Calculation of effective hole masses for crystals of three elements

Calculations were carried out with GPAW 26.7.0 at the LDA level for 7 crystals of three elements. The effective hole masses obtained are listed below. Structural relaxation had been performed with r2SCAN before the calculations reported here. The mean atomic mass was determined from the formula of each crystal, not from the calculations.

| crystal | structure | hole mass (mₑ) | mean atomic mass (u) |
|---|---|---|---|
| CdSnS2 | P-4m2 | 0.773 | 73.81 |
| Ga3AlN4 | P3m1 | 0.637 | 36.52 |
| Al3Ga5C6 | Pm | 0.477 | 35.83 |
| Be4Se3O | P-43m | 0.471 | 36.12 |
| ZrSO | P4/nmm | 0.468 | 46.43 |
| Al3AsP2 | Imm2 | 0.341 | 36.30 |
| Al5GaAs6 | Pmm2 | 0.200 | 54.51 |

No systematic dependence of the effective hole mass on the mean atomic mass can be discerned from these data.